Crystals of space group C2 that contain sulfur: band gaps

The table below lists band gaps for 9 crystals of space group C2 that contain sulfur, calculated with G0W0@PBE in VASP. All structures had first been relaxed using r2SCAN. Unlike the other columns, the mean atomic mass is taken from the formula rather than calculated.

| crystal | band gap (eV) | mean atomic mass (u) |
|---|---|---|
| Cs2AlGaS4 | 5.0 | 61.3 |
| SiGeS2O2 | 4.9 | 32.8 |
| CaAlInTe2S2 | 3.4 | 71.6 |
| Sn2SeS3 | 2.8 | 68.8 |
| Sn4TeSeS6 | 2.5 | 72.8 |
| Sn2TeS3 | 2.5 | 76.9 |
| Zr2TeS3 | 2.4 | 67.7 |
| Sn4Se7S | 2.3 | 88.3 |
| AlInHgTe2S2 | 1.5 | 94.5 |

The band gap is largest for Cs2AlGaS4, with 5.0 eV, and smallest for AlInHgTe2S2, with 1.5 eV. Crystals with a higher mean atomic mass tend to have a smaller band gap, though not in every case.

For CaAlInTe2S2 and Zr2TeS3 the order is different: CaAlInTe2S2 has the higher mean atomic mass (71.6 u versus 67.7 u), while its band gap (3.4 eV) is larger than that of Zr2TeS3 (2.4 eV). For the 5 entries that contain tellurium, the mean band gap is 2.5 eV. The remaining entries give 3.8 eV.